The table lists the defect formation energy and maximum gap near the Fermi level of 13 point defects in crystals that contain caesium. All values were calculated with PBEsol in GPAW.

| crystal | crystal structure | defect | defect formation energy (eV) | max. gap near the Fermi level (eV) |
|---|---|---|---|---|
| Cs5Br2Cl3 | Cmmm | Br-on-Cl antisite (site 2 of 2), cell of 30 atoms | 0.205 | 4.70 |
| Cs2IBr | I4/mmm | I-on-Br antisite, −0.8% biaxial strain in the (001) plane, cell of 32 atoms | 0.354 | 4.06 |
| Cs2RbI3 | I4/mmm | Cs-on-Rb antisite, cell of 30 atoms | -0.146 | 3.87 |
| CsCaI2Br | Pmmm | I-on-Br antisite, cell of 30 atoms | 0.686 | 3.55 |
| Cs3HF2 | Immm | Cs vacancy (site 2 of 2), cell of 29 atoms | 2.774 | 3.49 |
| Cs2HF | R-3m | Cs vacancy, cell of 27 atoms | 2.872 | 3.26 |
| Cs3I2Br | Cmmm | Br vacancy, cell of 23 atoms | 4.119 | 3.04 |
| Cs2NaAlCl6 | Fm-3m | H interstitial, cell of 31 atoms | 2.346 | 1.83 |
| Cs2PdCl4 | P4/mmm | Cs vacancy, cell of 27 atoms | 4.703 | 1.80 |
| Cs2AgBiF6 | Fm-3m | H interstitial, cell of 31 atoms | 1.489 | 1.29 |
| CsInO2 | P6_3/mmc | O vacancy, cell of 31 atoms | 4.337 | 1.16 |
| Cs2MnF6 | Fm-3m | F vacancy, cell of 35 atoms | 3.334 | 0.99 |
| Cs2InAgCl6 | Fm-3m | Cl vacancy, cell of 29 atoms | 2.403 | 0.43 |

The maximum gap near the Fermi level generally decreases with increasing defect formation energy. This holds for most, though not necessarily all, of the crystals. The trend does not hold for the Cs vacancy in Cs2HF and the H interstitial in Cs2AgBiF6. The Cs vacancy in Cs2HF has a higher defect formation energy than the H interstitial in Cs2AgBiF6 (2.872 eV and 1.489 eV). Its maximum gap near the Fermi level of 3.26 eV is still larger than the 1.29 eV of the H interstitial in Cs2AgBiF6. Of all crystals listed, the Cs vacancy in Cs2PdCl4 has the highest defect formation energy (4.703 eV). The Cs-on-Rb antisite in Cs2RbI3 has the lowest defect formation energy (-0.146 eV).

Only neutral defects are included. Their energies assume that atoms are exchanged with the pure elements.